**Computed effective electron mass, band gap and effective hole mass of selected crystals that contain mercury**

Listed below are the calculated effective electron mass, band gap and effective hole mass of 11 crystals that contain mercury. The calculations were done with mBJ in VASP 6.6.1. The crystal structures used here had been relaxed beforehand with r2SCAN. The mean atomic mass is given for reference. It depends only on the formula and was not computed.

```
crystal	electron mass (mₑ)	band gap (eV)	mean atomic mass (u)	hole mass (mₑ)
HgS (wurtzite)	0.09	0.7	116.33	0.259
MgCdHgSe3 (P3m1)	0.15	1.3	95.70	0.342
Ga3InHg2Se8 (C2)	0.19	1.8	96.92	0.415
Cd4Hg2SeS5 (P3m1)	0.18	1.0	90.84	0.426
Cd3Hg3SeS5 (P3m1)	0.17	1.1	98.19	0.428
Cd2HgSeS2 (Imm2)	0.18	1.5	94.75	0.429
Zn5HgSe6 (Pm)	0.18	1.9	83.44	0.453
ZnCd2HgS4 (Pc)	0.23	2.0	77.38	0.494
Mg2Hg2SeS3 (P3m1)	0.22	1.5	78.12	0.502
Zn2CdHg2S5 (Imm2)	0.23	1.9	80.47	0.554
AgHgPS3 (Cc)	0.56	1.8	72.60	1.539
```

Looking down the table, one sees that the effective electron mass mostly follows the effective hole mass: crystals with a larger effective hole mass usually have a larger effective electron mass. Cd3Hg3SeS5 is an exception to this trend: its effective hole mass is larger than that of Ga3InHg2Se8 (0.428 mₑ against 0.415 mₑ), yet its effective electron mass is smaller (0.17 mₑ against 0.19 mₑ). Of all entries, AgHgPS3 shows the largest effective electron mass, at 0.56 mₑ, while HgS shows the smallest effective electron mass, at 0.09 mₑ.